Calculated mean nearest-neighbour distance, electron affinity, ionisation energy and band gap of films that contain zinc

Calculations with PBE+D3(BJ) in SIESTA 5.4.2 were performed for 7 films that contain zinc, and the resulting mean nearest-neighbour distance, electron affinity, ionisation energy and band gap are collected in the table below.

```
crystal            crystal structure                    film  mean nearest-neighbour distance (Å)  electron affinity (eV)  ionisation energy (eV)  band gap (eV)
ZnSe(10-10)                 wurtzite                   3.4 Å                                 2.43                    3.03                   5.609          2.575
ZnHgSeS(11-20)                  P3m1                   4.1 Å                                 2.39                    3.72                   6.097          2.378
MgZnO2(10-10)                   R-3m                   4.3 Å                                 1.92                    2.74                   3.607          0.866
ZnCdTe2(11-20)                   R3m                   6.8 Å                                 2.69                    3.36                   5.122          1.765
CdZnS2(11-20)                    R3m                   4.0 Å                                 2.35                    3.54                   6.159          2.615
Zn2Cd2TeS3(11-20)                  –  8 Å, Te at the surface                                 2.41                    3.38                   5.760          2.375
ZnCdO2(11-20)                    R3m                   6.7 Å                                 1.99                    4.60                   5.657          1.054
```

In this set, the band gap is largest for CdZnS2(11-20) and smallest for MgZnO2(10-10), with values of 2.615 eV and 0.866 eV. For most entries, a higher ionisation energy is accompanied by a larger band gap. Zn2Cd2TeS3(11-20) and ZnSe(10-10) run against this tendency. Although Zn2Cd2TeS3(11-20) has the higher ionisation energy (5.760 eV, compared with 5.609 eV for ZnSe(10-10)), its band gap of 2.375 eV is smaller than the 2.575 eV of ZnSe(10-10). A similar ionisation energy does not imply a similar band gap: ZnSe(10-10) and ZnCdO2(11-20), at 5.609 eV and 5.657 eV, have a band gap of 2.575 eV and 1.054 eV respectively. For the 3 crystals that contain sulfur, the mean band gap is 2.456 eV. For the remaining crystals it is 1.565 eV.